Below are 12 crystals that contain nitrogen. For each, the table gives formation energy, volume per atom, bulk modulus and shear modulus as calculated with MACE-MPA-0 in MACE.

| crystal | formation energy (eV/atom) | volume per atom (Å³) | bulk modulus (GPa) | shear modulus (GPa) |
|---|---|---|---|---|
| Ti3CN2 (P-3m1) | −1.506 | 9.8 | 274 | 194.2 |
| Ti6CN5 (C2/m) | −1.659 | 9.6 | 266 | 189.2 |
| Ga3In5N8 (P-4) | −0.145 | 14.3 | 128 | 58.8 |
| Ga3InAsN3 (Amm2) | −0.164 | 15.3 | 91 | 37.0 |
| HfTa2NbN4 (P3m1) | −1.270 | 10.9 | 329 | 168.0 |
| ScGa5N6 (R3) | −0.694 | 12.0 | 149 | 84.2 |
| Zr3N4 (Fd-3m) | −1.490 | 13.8 | 176 | 61.1 |
| HfTa2NbN4 (P-6m2) | −1.272 | 11.0 | 332 | 167.6 |
| TaVN2 (Pmm2) | −0.959 | 9.9 | 314 | 128.9 |
| YIn2N3 (P-3m1) | −0.390 | 13.7 | 149 | 79.3 |
| TiNbN2 (C2/m) | −1.391 | 10.2 | 282 | 131.1 |
| AlGaIn3As3N2 (Cm) | −0.208 | 20.6 | 72 | 27.2 |

The shear modulus mostly runs against the formation energy. A higher formation energy tends to mean a lower shear modulus. An example that breaks the trend is HfTa2NbN4 (P3m1), whose formation energy of −1.270 eV/atom is higher than the −1.490 eV/atom of Zr3N4, but whose shear modulus of 168.0 GPa is higher than the 61.1 GPa of Zr3N4. A further case runs against the trend. Ga3In5N8 has a higher formation energy than AlGaIn3As3N2 (−0.145 eV/atom and −0.208 eV/atom). Even so, the shear modulus of Ga3In5N8 is higher than that of AlGaIn3As3N2 (58.8 GPa and 27.2 GPa). The formation energy is almost equal for Ti3CN2 (−1.506 eV/atom) and Zr3N4 (−1.490 eV/atom). The shear modulus is not: 194.2 GPa against 61.1 GPa. The formation energy of Ga3In5N8 is −0.145 eV/atom, the highest here. The formation energy of Ti6CN5 is −1.659 eV/atom, the lowest here.